Here you find 9 films with (100) faces that contain indium. For each of them, the surface energy and mean nearest-neighbour distance were calculated with PET-OMat-S in UPET 0.3.1, and the table shows the results.

```
crystal         crystal structure   film  surface energy (J/m²)  mean nearest-neighbour distance (Å)
GaInN2(100)                Pmn2_1  8.5 Å                    1.3                                1.977
ScInN2(100)                  C2/m  6.8 Å                    0.8                                2.236
AlInBAs3(100)                Imm2  5.7 Å                    0.6                                2.326
Al2InAsP2(100)               Imm2  6.0 Å                    0.7                                2.408
Al2InAs3(100)               I-4m2  4.1 Å                    0.5                                2.461
In5As2P3(100)               I-4m2  8.6 Å                    0.5                                2.590
In3Sb2As(100)               I-4m2  6.9 Å                    0.4                                2.779
InAu3(100)                   Pmmn  4.8 Å                    0.5                                2.921
MgIn3(100)                 I4/mmm  6.9 Å                    0.4                                3.235
```

Crystals with a higher surface energy tend to have a smaller mean nearest-neighbour distance. One exception is Al2InAsP2(100), whose surface energy of 0.7 J/m² is higher than the 0.6 J/m² of AlInBAs3(100), whilst its mean nearest-neighbour distance, 2.408 Å, is larger than 2.326 Å.